The table lists minimum direct gaps for 17 crystals of three elements, calculated with PBE+D3(BJ) in GPAW. Structures were relaxed beforehand with PBE. Unlike the other columns, the mean atomic mass follows from the formula alone.

```
crystal     structure  minimum direct gap (eV)  mean atomic mass (u)
CuAgBr2           R3m                    0.376                    83
Ga5As4P           I-4                    0.471                    68
GaIn2P3         I-4m2                    0.640                    65
GaAlAs2        Pmn2_1                    0.935                    62
Ga2AsP           P3m1                    0.731                    61
NaAuF4         I4/mcm                    2.055                    49
GeSnO4         P2_1/c                    0.739                    43
GaAlP2         Pmn2_1                    1.547                    40
CsClO4          F-43m                    5.404                    39
Sn2CO6           C222                    1.635                    38
Al8SbP7            Cm                    0.570                    35
LiZnP    half-Heusler                    1.512                    34
CaClF        P6_3/mmc                    5.537                    32
Si2SnO6          C222                    3.190                    30
Li6Br3N          I4/m                    2.348                    30
Mg3SiO5           R3m                    2.505                    20
LiNO3            R-3c                    3.386                    14
```

A higher mean atomic mass mostly goes with a smaller minimum direct gap. This does not hold for NaAuF4 and Al8SbP7. Although NaAuF4 has the higher mean atomic mass (49 u against 35 u), its minimum direct gap of 2.055 eV is larger than the 0.570 eV of Al8SbP7. Likewise, CsClO4 has a higher mean atomic mass than Li6Br3N (39 u versus 30 u) but a larger minimum direct gap (5.404 eV versus 2.348 eV). The largest minimum direct gap belongs to CaClF (5.537 eV), the smallest to CuAgBr2 (0.376 eV).